Band gap, electron affinity and ionisation energy across a set of films that contain silicon

Here we look at 9 films that contain silicon. For each one, the band gap, electron affinity and ionisation energy were computed with PBEsol, using Quantum ESPRESSO, and the results are collected in the table.

\begin{tabular}{lrrrrr}
\hline
crystal & crystal structure & film & band gap (eV) & electron affinity (eV) & ionisation energy (eV) \\
\hline
Sr2Si(010) & Pnma & 10.2 Å & 0.2 & 2.502 & 2.67 \\
Si3Ge2C(100) & I-4m2 & 7.3 Å, H-capped & 0.4 & 3.705 & 4.06 \\
SiC3(11-20) & R3m & 4.2 Å & 0.5 & 4.197 & 4.69 \\
Si4C(11-20) & R3m & 3.5 Å & 0.5 & 4.495 & 5.03 \\
Si5Ge(11-20) & P3m1 & 7.7 Å, H-capped & 1.1 & 3.562 & 4.67 \\
SnSiO4(100) & Pmn2\_1 & 5.9 Å & 1.4 & 6.139 & 7.54 \\
Si5Sn(11-20) & P3m1 & 4.0 Å, H-capped & 2.0 & 3.063 & 5.06 \\
SiGeO4(010) & Pc & 14.1 Å & 2.9 & 5.027 & 7.96 \\
Cs2SiF6(110) & Fm-3m & 9.4 Å & 6.5 & 1.370 & 7.89 \\
\hline
\end{tabular}

A crystal with a larger band gap will, more often than not, also have a higher ionisation energy. The trend breaks for Si5Ge(11-20) and Si4C(11-20): Si5Ge(11-20) has a larger band gap (1.1 eV, against 0.5 eV for Si4C(11-20)), but the ionisation energy of Si5Ge(11-20) is lower, at 4.67 eV against 5.03 eV.